I ran PBEsol calculations in VASP for 14 films with (100) faces, and the table collects the resulting mean nearest-neighbour distance, work function and density of states near the Fermi level.

```
crystal	crystal structure	film	mean nearest-neighbour distance (Å)	work function (eV)	DOS within 0.2 eV of the Fermi level (states/eV per atom)
Si3GeC2(100)	I-4m2	6.5 Å	1.94	4.523	0.200
W2SO3(100)	–	10 Å, S at the surface	2.00	4.719	0.371
HfTa4C5(100)	C2/m	18.3 Å	2.16	4.467	0.326
HfNiSi2(100)	Pmn2_1	7.7 Å	2.41	4.190	0.381
AlPt3Si2(100)	–	8 Å, Al at the surface	2.41	4.373	0.482
Fe2CoNi(100)	Pmma	7.0 Å	2.44	4.734	1.164
TiSe(100)	–	10 Å, Se at the surface	2.49	4.727	0.805
Mn2Cu3(100)	C2/m	11.0 Å	2.51	4.135	0.831
Nb3Si3GeAs2(100)	–	10 Å, Ge at the surface	2.57	4.556	0.552
HfTiSi3Ge(100)	C2	6.5 Å	2.58	4.185	0.560
InPd2Sb(100)	Pmn2_1	3.9 Å	2.63	4.327	0.679
Pd8Mo(100)	I4/mmm	8.2 Å	2.66	4.991	1.205
TiAl3(100)	I4/mmm	9.5 Å	2.70	4.399	0.707
ZrTi(100)	Pmmn	6.1 Å	2.82	3.250	1.512
```

If you compare mean nearest-neighbour distances and densities of states near the Fermi level, the crystals with the larger mean nearest-neighbour distances mostly also have the higher densities of states near the Fermi level. HfTiSi3Ge(100) and Fe2CoNi(100) are a case where the trend breaks. Although HfTiSi3Ge(100) has the larger mean nearest-neighbour distance, at 2.58 Å versus 2.44 Å, its density of states near the Fermi level is lower, at 0.560 states/eV per atom versus 1.164 states/eV per atom.